The volume per atom, net spin moment per atom and band gap on the k-point mesh reported here for 11 crystals of space group C2/m are calculated values. I obtained them with PBE+U, as implemented in VASP 6.6.1, and list them in the table. A gap below 0.1 eV counts as zero. Unlike the other columns, the mean atomic mass is not a result of the calculations but is fixed by the formula.

```
crystal      volume per atom (Å³)  net moment per atom (μB)  gap on the k-point mesh (eV)  mean atomic mass (u)
Gd2RuSn2                    25.16                     2.930                           0.0                130.60
La2GdCd2As6                 24.49                     0.000                           0.0                100.86
Gd3CoNi                     23.20                     4.437                           0.0                117.88
K2Cr2Bi2O7                  20.59                     0.000                           1.2                 54.78
CrFePbO5                    16.87                     0.500                           1.7                 49.38
CrTlSe2O8                   16.44                     0.250                           2.5                 45.19
Ba4TaVO8                    16.19                     0.126                           0.0                 64.94
TiCrBiO5                    15.22                     0.000                           2.0                 48.60
LiV3CoO8                    11.84                     0.385                           0.9                 26.67
Li3V3ZnO8                    9.90                     0.133                           0.2                 24.47
Li3Cr2FeO6                   9.23                     0.000                           2.2                 23.05
```

Crystals with a higher mean atomic mass tend to have a larger volume per atom as well, although the trend is not strict. I find a departure from this tendency in Ba4TaVO8 and CrFePbO5. The mean atomic mass is 64.94 u for Ba4TaVO8 and 49.38 u for CrFePbO5, so it is higher for Ba4TaVO8, yet the volume per atom of Ba4TaVO8, 16.19 Å³, is smaller than the 16.87 Å³ of CrFePbO5.

Calculations of this kind do not show whether all of these crystals can be made, and some of them exist only on paper.